**Table of formation energy, density, volume per atom and band gap for crystals of space group Cc**

This table gives calculated values of the formation energy, density, volume per atom and band gap for 15 crystals of space group Cc. All values come from PBEsol calculations run in VASP 6.6.1.

```
crystal   formation energy (eV/atom)  density (g/cm³)  volume per atom (Å³)  band gap (eV)
AlGa2N3                        -0.91              5.2                  11.1          2.471
Hf2SiN4                        -1.50              9.1                  11.5          2.215
NaH3SeO5                       -1.13              2.7                  11.6          3.666
ScBiO3                         -2.45              7.4                  13.5          2.610
GaBTeO2                        -1.20              5.4                  14.9          0.984
TaNb3P4                        -1.08              7.8                  15.5          0.000
Na4SnO3                        -1.44              3.2                  16.7          1.828
Cu2GeS3                        -0.37              4.6                  17.9          0.173
Al2GaP3                        -0.51              2.9                  20.4          1.462
SiGeSb2O                       -0.38              5.0                  23.7          0.000
GaIn2As3                       -0.23              5.5                  26.3          0.000
ZnSnSbP                        -0.08              5.3                  26.3          0.180
Ca2MgS3                        -1.71              2.0                  27.4          3.422
BiSbTe3                        -0.05              7.4                  32.2          0.000
BaPI                           -0.81              4.7                  34.8          0.183
```

The formation energy ranges from -2.45 eV/atom for ScBiO3 to -0.05 eV/atom for BiSbTe3. If you compare the formation energy and the band gap column, you will see that a higher formation energy mostly goes with a smaller band gap. One exception is ZnSnSbP, whose formation energy of -0.08 eV/atom is higher than the -1.08 eV/atom of TaNb3P4, whilst its band gap, 0.180 eV, is larger than 0.000 eV. Among the crystals in the table, 3 contain antimony. Their mean formation energy is -0.17 eV/atom, compared with -1.11 eV/atom for all others.